For each of 9 crystals of three elements, the table gives the effective hole mass and formation energy as calculated with PBE+rVV10L in VASP.

\begin{tabular}{lrr}
\hline
crystal & hole mass (mₑ) & formation energy (eV/atom) \\
\hline
Zr3GeO8 (C2/m) & 2.1 & -2.98 \\
Hf3GeO8 (C2/m) & 2.0 & -3.09 \\
GeSn3O8 (C2/m) & 1.5 & -1.71 \\
Si3GeO8 (C2/m) & 1.3 & -2.46 \\
CdPbI4 (R-3m) & 1.1 & -0.84 \\
ScAlO3 (R3c) & 1.1 & -3.31 \\
HgPbI4 (R-3m) & 0.9 & -0.67 \\
WMoS4 (P-6m2) & 0.8 & -0.93 \\
Ga3InSe4 (P3m1) & 0.2 & -0.53 \\
\hline
\end{tabular}

Of all the entries, Zr3GeO8 has the largest effective hole mass, at 2.1 mₑ. The smallest effective hole mass, 0.2 mₑ, is found for Ga3InSe4. Where the formation energy is higher, the effective hole mass is mostly smaller.

GeSn3O8 and ScAlO3 run against this: GeSn3O8 has the higher formation energy (-1.71 eV/atom against -3.31 eV/atom), yet its effective hole mass is larger, 1.5 mₑ against 1.1 mₑ. Averaged over the 4 crystals that contain germanium, the effective hole mass is 1.7 mₑ. The remaining crystals average 0.8 mₑ.